Calculated band gap, density and mean nearest-neighbour distance of crystals of three elements

The table lists 16 crystals of three elements with their band gap, density and mean nearest-neighbour distance, all calculated with rSCAN in VASP.

```
crystal          structure  band gap (eV)  density (g/cm³)  mean nearest-neighbour distance (Å)
Pd4GeSn              P-6m2            0.0            10.78                               2.6276
HgPdPb4               I422            0.0            12.00                               3.0425
HfMoN2               P-6m2            0.0            11.73                               2.1902
LuPd2Si2            I4/mmm            0.0             8.92                               2.5090
ZnCd2F6              P-3m1            3.5             6.13                               2.2068
CdPbSe2               P3m1            1.2             5.87                               2.7287
CaCdO2              P4/mmm            1.0             5.70                               2.3728
Nb6BiSb               Pm-3            0.0             9.72                               2.7168
Al5CuRh2                Pm            0.0             6.00                               2.5494
LaFe3Si2            P6/mmm            0.0             6.52                               2.5383
AlGa2N3              P-3m1            2.3             6.42                               2.0678
W2MoN3               P-6m2            0.0            13.72                               2.1668
AlInAs2              P-4m2            1.1             4.75                               2.5139
CaSnO3    cubic perovskite            2.6             5.30                               2.1749
Al3AgSn                 Cm            0.0             5.45                               2.8037
InB3N4               P-43m            3.9             5.25                               1.7081
```

The highest density in the set belongs to W2MoN3 at 13.72 g/cm³, the lowest to AlInAs2 at 4.75 g/cm³. The density and the band gap tend to run against each other. A higher density usually comes with a smaller band gap. One case against the tendency: AlGa2N3 has a density of 6.42 g/cm³ and Al3AgSn one of 5.45 g/cm³, but the band gap of AlGa2N3 (2.3 eV) is larger than that of Al3AgSn (0.0 eV). A similar density does not mean a similar band gap: LaFe3Si2 and AlGa2N3 have densities of 6.52 g/cm³ and 6.42 g/cm³ but band gaps of 0.0 eV and 2.3 eV.